Table of volume per atom, minimum direct gap and density for crystals that contain tin

This table holds calculated volume per atom, minimum direct gap and density for 6 crystals that contain tin. The method is WC, and the program is SIESTA. Unlike the other columns, the mean atomic mass is taken from the formula alone.

| crystal | structure | volume per atom (Å³) | minimum direct gap (eV) | density (g/cm³) | mean atomic mass (u) |
|---|---|---|---|---|---|
| SnO2 | P6_3/mmc | 29.9 | 0.857 | 2.786 | 50 |
| KSnI3 | cubic perovskite | 47.2 | 0.176 | 3.790 | 108 |
| MgCu2SnS4 | I-4 | 20.6 | 0.354 | 4.014 | 50 |
| NaLaSn2O6 | I-42m | 13.2 | 1.511 | 6.236 | 50 |
| GeSn3O8 | Immm | 11.9 | 0.284 | 6.490 | 46 |
| HfSnO4 | Cmmm | 12.5 | 1.914 | 7.986 | 60 |

Crystals with a higher density mostly have a smaller volume per atom. SnO2 and KSnI3 are one counterexample. The density of KSnI3 (3.790 g/cm³) is higher than that of SnO2 (2.786 g/cm³), but the volume per atom of KSnI3 (47.2 Å³) is larger than that of SnO2 (29.9 Å³). Mean atomic mass: 108 u for KSnI3, 50 u for SnO2. Density is this mass over the volume per atom, so although KSnI3 has more volume per atom, its heavier atoms make it the denser of the two. The density ranges from 2.786 g/cm³ for SnO2 up to 7.986 g/cm³ for HfSnO4.